For 10 crystals that contain aluminium, the table reports the mean nearest-neighbour distance and Poisson's ratio as calculated with PET-OMAD-S in UPET.

```
crystal       structure  mean nearest-neighbour distance (Å)  Poisson's ratio
TiAl3C3        P6_3/mmc                                2.030             0.21
LuAl2       cubic Laves                                2.869             0.22
Al4Co3Ru          Im-3m                                2.483             0.23
GaAlAs2           P-4m2                                2.457             0.26
BaAl4              Fmmm                                2.837             0.27
AlIn2Sb2As        I-4m2                                2.665             0.29
TiAlC2             R-3m                                2.136             0.32
Al2PN              R-3m                                2.217             0.35
MgAlAg2         Heusler                                2.786             0.36
LiAlGa         P6_3/mmc                                2.664             0.37
```

- The mean nearest-neighbour distance and the Poisson's ratio show no clear relation in this table.
- At 2.869 Å, the mean nearest-neighbour distance of LuAl2 is the largest in the table. The smallest mean nearest-neighbour distance belongs to TiAl3C3, with 2.030 Å.
- The mean nearest-neighbour distance hardly differs between AlIn2Sb2As and LiAlGa, at 2.665 Å and 2.664 Å, while the Poisson's ratio differs clearly, at 0.29 and 0.37.